Crystals of space group P4_2/mnm: c-axis lattice thermal conductivity at 300 K and band gap

This table contains the c-axis lattice thermal conductivity at 300 K and band gap of 6 crystals of space group P4_2/mnm. All values were obtained from calculations with r2SCAN in the unnamed code.

| crystal | c-axis lattice thermal conductivity at 300 K (W/(m K)) | band gap (eV) |
|---|---|---|
| Ga3Ru | 6 | 0.58 |
| Ga3Fe | 6 | 0.61 |
| MgO | 94 | 4.16 |
| MgTe | 7 | 3.09 |
| MgSe | 12 | 3.29 |
| MgS | 25 | 4.07 |

Of the crystals in the table, MgO has the largest band gap (4.16 eV) and Ga3Ru the smallest (0.58 eV). In most cases, a larger band gap is accompanied by a higher c-axis lattice thermal conductivity at 300 K.